Exercise: maximum atomic spin moment and degree of spin polarisation near the Fermi level for crystals that contain arsenic

We look at 7 crystals that contain arsenic. The table gives their maximum atomic spin moment and degree of spin polarisation near the Fermi level. The values were calculated in FLEUR MaX-R8.1 with LDA. The atomic positions and cells had already been relaxed with PBE. The mean atomic mass was worked out from the formula. It is not a result of the calculations.

<table>
<tr><th>crystal</th><th>max. spin moment of an atom (μB)</th><th>degree of spin polarisation (%)</th><th>mean atomic mass (u)</th></tr>
<tr><td>MnAs (NiAs type)</td><td>2.58</td><td>16.9</td><td>64.9</td></tr>
<tr><td>Fe2Cu2SbAs (P4mm)</td><td>2.16</td><td>16.9</td><td>72.6</td></tr>
<tr><td>YMnAs2 (P4/nmm)</td><td>1.76</td><td>1.0</td><td>73.4</td></tr>
<tr><td>FeBiAsS (P4/nmm)</td><td>1.71</td><td>54.5</td><td>93.0</td></tr>
<tr><td>FeSbAsS (P4/nmm)</td><td>1.64</td><td>47.8</td><td>71.1</td></tr>
<tr><td>VInAsN (P3m1)</td><td>0.73</td><td>36.8</td><td>63.7</td></tr>
<tr><td>KFe2As2 (I4/mmm)</td><td>0.71</td><td>62.9</td><td>60.1</td></tr>
</table>

KFe2As2 has the highest degree of spin polarisation near the Fermi level in the table, 62.9 %. The lowest degree of spin polarisation near the Fermi level belongs to YMnAs2, with 1.0 %. Sort the crystals by degree of spin polarisation near the Fermi level. The maximum atomic spin moment then mostly falls. So a higher degree of spin polarisation near the Fermi level tends to mean a smaller maximum atomic spin moment. Compare FeBiAsS and VInAsN. The degree of spin polarisation near the Fermi level is higher for FeBiAsS, 54.5 % against 36.8 %. Still, the maximum atomic spin moment of FeBiAsS is larger, 1.71 μB against 0.73 μB. On average, the degree of spin polarisation near the Fermi level is 45.5 % for the crystals that contain iron, of which there are 4. It is 18.2 % for the rest. Whether all of these crystals can be made is not shown by calculations of this kind. Some exist only on paper.